Below are the maximum atomic spin moment, work function and density of states near the Fermi level for 16 films with (110) faces, calculated with PBE as implemented in VASP 6.6.1. The crystal structures were relaxed beforehand with PBEsol.

| crystal | crystal structure | film | max. spin moment of an atom (μB) | work function (eV) | DOS within 0.2 eV of the Fermi level (states/eV per atom) |
|---|---|---|---|---|---|
| Fe2CoPd(110) | P4/mmm | 7.6 Å | 2.98 | 4.7 | 0.90 |
| MnRh(110) | CsCl type | 12.7 Å | 3.76 | 4.4 | 0.95 |
| Fe2RuPb(110) | Heusler | 4.3 Å | 2.65 | 4.2 | 1.02 |
| Fe2PdPt(110) | Pmmm | 6.5 Å | 3.02 | 4.9 | 0.86 |
| FeCo(110) | CsCl type | 9.9 Å | 2.83 | 4.8 | 0.64 |
| MnCoNiPt(110) | – | 8 Å, Mn at the surface | 3.71 | 4.9 | 1.08 |
| Fe(110) | bcc | 5.9 Å | 2.58 | 4.9 | 1.09 |
| Al2CoAg(110) | P4mm | 9.0 Å | 0.57 | 4.5 | 0.62 |
| Ti5Al3Cu2(110) | – | 10 Å, Cu at the surface | 1.00 | 3.6 | 1.06 |
| MnZn(110) | CsCl type | 4.2 Å | 3.18 | 4.4 | 1.34 |
| MnCo2Si(110) | Heusler | 5.9 Å | 3.32 | 4.7 | 0.83 |
| Fe2CoMo(110) | – | 8 Å, Mo at the surface | 2.44 | 4.7 | 1.24 |
| Mg5Ni2O7(110) | – | 10 Å, Ni at the surface | 1.50 | 5.6 | 0.25 |
| Fe2Ni2Ru(110) | – | 8 Å, Ru at the surface | 2.69 | 4.7 | 1.10 |
| CoNiPt2(110) | Pmmm | 6.4 Å | 2.00 | 5.2 | 1.30 |
| BeCoNiGe(110) | F-43m | 3.9 Å | 0.00 | 4.7 | 0.59 |

Looking at the density of states near the Fermi level, the extremes are MnZn(110) at 1.34 states/eV per atom and Mg5Ni2O7(110) at 0.25 states/eV per atom. Sorting by density of states near the Fermi level tells little about the maximum atomic spin moment here, as the two do not appear to be related. Despite a very similar density of states near the Fermi level, 1.08 states/eV per atom and 1.06 states/eV per atom, the maximum atomic spin moment of MnCoNiPt(110) (3.71 μB) is clearly different from that of Ti5Al3Cu2(110) (1.00 μB).